### Elastic constant C11, elastic constant C44 and lattice parameter a across crystals with the fcc structure

This table covers 9 crystals with the fcc structure and gives elastic constant C11, elastic constant C44 and lattice parameter a for each. The values come from MACE-MPA-0 calculations run in MACE.

| crystal | C11 (GPa) | C44 (GPa) | a (Å) |
|---|---|---|---|
| Sr | 21.06 | 10.24 | 6.029 |
| Ca | 17.83 | 16.47 | 5.545 |
| La | 36.64 | 23.14 | 5.281 |
| Sn | 53.73 | 15.75 | 4.790 |
| Sb | 56.57 | 17.67 | 4.770 |
| Zr | 91.10 | 41.64 | 4.535 |
| Ga | 48.15 | 7.69 | 4.220 |
| Ti | 122.45 | 68.64 | 4.113 |
| Pd | 170.67 | 74.47 | 3.960 |

Crystals with a larger lattice parameter a tend to have a lower elastic constant C11. Sb breaks the tendency. With 4.770 Å, its lattice parameter a is larger than the 4.220 Å of Ga. Its elastic constant C11 of 56.57 GPa is higher than the 48.15 GPa of Ga. The largest lattice parameter a belongs to Sr (6.029 Å), and the smallest lattice parameter a to Pd (3.960 Å).